Table of computed band gap, ionisation energy and electron affinity for sheets that contain arsenic

Listed below are 7 sheets that contain arsenic together with their band gap, ionisation energy and electron affinity. These quantities were computed with PBE+D3(BJ), and the calculations were run in GPAW.

```
crystal            form  band gap (eV)  ionisation energy (eV)  electron affinity (eV)
AsPO4          2 layers            4.1                   8.671                    4.52
SbAsTe2Se      3 layers            0.4                   4.662                    4.21
GeAsSe     single layer            1.9                   5.648                    3.74
SbAsI6     single layer            2.1                   5.995                    3.94
CaAsTe3        2 layers            0.8                   5.525                    4.71
AsI3           2 layers            2.1                   6.074                    4.01
As2Se3         4 layers            0.6                   5.091                    4.46
```

Of all the entries, AsPO4 shows the largest band gap (4.1 eV), while SbAsTe2Se shows the smallest band gap (0.4 eV). The ionisation energy and the band gap vary largely in the same direction: a higher ionisation energy usually coincides with a larger band gap.